The table below lists the shear modulus, minimum optical phonon frequency and mean nearest-neighbour distance of 13 crystals that contain manganese, calculated with MACE-MPA-0 in MACE.

| crystal | structure | shear modulus (GPa) | min. optical phonon at Γ (cm⁻¹) | mean nearest-neighbour distance (Å) |
|---|---|---|---|---|
| Mn6ZnAlC2 | P4/mmm | 89 | 119.73 | 2.08 |
| Mn3CoB2 | Fmm2 | 164 | 164.88 | 2.12 |
| MnFeSi4 | I422 | 69 | 118.22 | 2.43 |
| MnFeCo2 | P4/mmm | 94 | 180.88 | 2.47 |
| Mn2AlGaGe2 | P4mm | 52 | 106.70 | 2.49 |
| MnFe2Ni5 | Cmmm | 98 | 127.33 | 2.51 |
| Mn2FeSn | Ama2 | 47 | 80.50 | 2.53 |
| Mn3Ni8Pt | C2/m | 102 | 102.20 | 2.53 |
| TaMn4Al8 | I4/mmm | 75 | 54.86 | 2.55 |
| Mn2NiAg | P4/mmm | 47 | 106.02 | 2.61 |
| Mg5MnTe4Se2 | Cm | 13 | 40.18 | 2.66 |
| MnFe4Pd2Pt | Pmmm | 69 | 91.94 | 2.66 |
| K2MnPI | Ima2 | 6 | 36.47 | 2.87 |

Among these crystals, the highest shear modulus belongs to Mn3CoB2, at 164 GPa, and the lowest to K2MnPI, at 6 GPa. On the whole, the shear modulus follows the minimum optical phonon frequency, with a higher minimum optical phonon frequency usually accompanied by a higher shear modulus. This does not hold for Mn2NiAg and TaMn4Al8. The minimum optical phonon frequency of Mn2NiAg is higher (106.02 cm⁻¹ against 54.86 cm⁻¹), while its shear modulus is lower (47 GPa against 75 GPa). Whether every crystal listed here can actually be made is not something these calculations reveal, and some are known only on paper.